# Films that contain oxygen: ionisation energy and electron affinity

The ionisation energy and electron affinity shown here were calculated for 16 films that contain oxygen with GPAW at the HSE06@PBE level. The geometries come from a prior relaxation with PBE.

| crystal | crystal structure | film | ionisation energy (eV) | electron affinity (eV) |
|---|---|---|---|---|
| ZnSnO3(001) | C2/m | 12.0 Å | 9.03 | 6.1 |
| Al2O3(11-20) | R-3c | 9.6 Å | 8.30 | 3.3 |
| HfAl2CdO6(11-20) | P-3m1 | 6.8 Å | 6.74 | 3.0 |
| Li6TeO6(10-11) | R-3 | 5.0 Å | 6.07 | 1.8 |
| Mg2ZnCdO4(11-20) | P3m1 | 5.1 Å | 6.85 | 3.8 |
| ZnCdO2(010) | Pmc2_1 | 12.1 Å | 6.89 | 5.2 |
| Rb2O(10-11) | R-3m | 7.3 Å | 2.99 | 1.3 |
| ZrO2(001) | P2_1/c | 10.6 Å | 8.37 | 2.6 |
| LaClO(100) | P4/nmm | 8.3 Å | 6.97 | 0.8 |
| TeO2(001) | P2_12_12_1 | 17.6 Å | 7.82 | 3.6 |
| Si3GeO8(100) | Cmmm | 9.1 Å | 9.15 | 4.3 |
| GeO2(001) | P4_12_12 | 11.0 Å | 9.50 | 5.8 |
| MgZn2CdO4(010) | Cm | 5.1 Å | 7.13 | 4.1 |
| SiO2(100) | P4_12_12 | 10.2 Å | 8.41 | 4.3 |
| NaLaSeO(11-20) | R3m | 6.0 Å | 4.87 | 2.2 |
| Nb2O5(100) | C2/m | 6.5 Å | 7.07 | 3.1 |

Ionisation energy and electron affinity mostly change together, with higher ionisation energies going along with larger electron affinities. The trend does not always hold. ZrO2(001) has a higher ionisation energy than ZnCdO2(010) (8.37 eV against 6.89 eV), yet its electron affinity is smaller: 2.6 eV compared with 5.2 eV. Crystals that contain zinc, 4 in number, average 4.8 eV in electron affinity, compared with 3.0 eV for the rest.